# Crystals of space group P4/nmm: longitudinal speed of sound, elastic constant C44 and bulk modulus

For 11 crystals of space group P4/nmm, the table gives the longitudinal speed of sound, elastic constant C44 and bulk modulus, as calculated with r2SCAN in the unnamed plane-wave code.

| crystal | longitudinal speed of sound (km/s) | C44 (GPa) | bulk modulus (GPa) |
|---|---|---|---|
| CsMgBi | 2.4 | 6.27 | 17 |
| RbMgBi | 2.7 | 8.50 | 20 |
| KMgBi | 3.0 | 10.58 | 22 |
| NaMgBi | 3.1 | 12.58 | 26 |
| NaMgP | 6.0 | 17.67 | 41 |
| ThSb2 | 3.7 | 24.36 | 77 |
| LaClO | 4.8 | 32.88 | 76 |
| KLaHfO4 | 5.0 | 37.13 | 97 |
| ZrTiCu | 5.1 | 43.89 | 117 |
| TaSN | 5.8 | 58.33 | 222 |
| HfSiS | 5.8 | 98.20 | 141 |

Of all entries, HfSiS has the highest elastic constant C44 and CsMgBi the lowest: 98.20 GPa and 6.27 GPa. In most cases, the crystal with the higher bulk modulus also has the higher elastic constant C44. An exception: the bulk modulus of ThSb2 is higher than that of LaClO (77 GPa against 76 GPa), but its elastic constant C44 is lower (24.36 GPa against 32.88 GPa). For the 5 crystals that contain magnesium, the elastic constant C44 averages 11.12 GPa. For the remaining crystals it averages 49.13 GPa. The elastic constant C44 falls step by step along NaMgBi 12.58 GPa, KMgBi 10.58 GPa, RbMgBi 8.50 GPa, CsMgBi 6.27 GPa, where one element is replaced by the next in its group.